Listed below are the band gap on the k-point mesh and maximum atomic spin moment of 9 crystals of space group Cmcm that contain fluorine. The numbers come from calculations with r2SCAN as the method and VASP as the code. Lattice and atomic positions were taken from an earlier relaxation carried out with PBE+U. A gap below 0.1 eV counts as zero. The mean atomic mass is given for reference and is obtained from the formula alone.

| crystal | gap on the k-point mesh (eV) | mean atomic mass (u) | max. spin moment of an atom (μB) |
|---|---|---|---|
| VReO3F2 | 0.0 | 46.2 | 2.37 |
| KVZnF7 | 0.8 | 28.8 | 1.00 |
| CsBaVF7 | 0.9 | 45.4 | 1.00 |
| LiMn2O2F3 | 1.1 | 25.7 | 3.74 |
| MnWO3F2 | 2.1 | 46.4 | 4.58 |
| CrIn2F5 | 2.1 | 47.1 | 2.85 |
| CsHfNiF7 | 3.0 | 50.3 | 1.79 |
| KZrMnF7 | 3.8 | 31.8 | 4.64 |
| KHfMnF7 | 4.3 | 40.6 | 4.65 |

As a rule, where the band gap on the k-point mesh is larger, the maximum atomic spin moment is larger too. The band gap on the k-point mesh of CsHfNiF7 is larger than that of LiMn2O2F3, 3.0 eV compared with 1.1 eV, and still its maximum atomic spin moment is smaller: 1.79 μB for CsHfNiF7, 3.74 μB for LiMn2O2F3. The band gap on the k-point mesh spans from 0.0 eV for VReO3F2 to 4.3 eV for KHfMnF7. If only the 3 crystals that contain vanadium are taken, the mean band gap on the k-point mesh is 0.6 eV. For the crystals that remain it is 2.7 eV.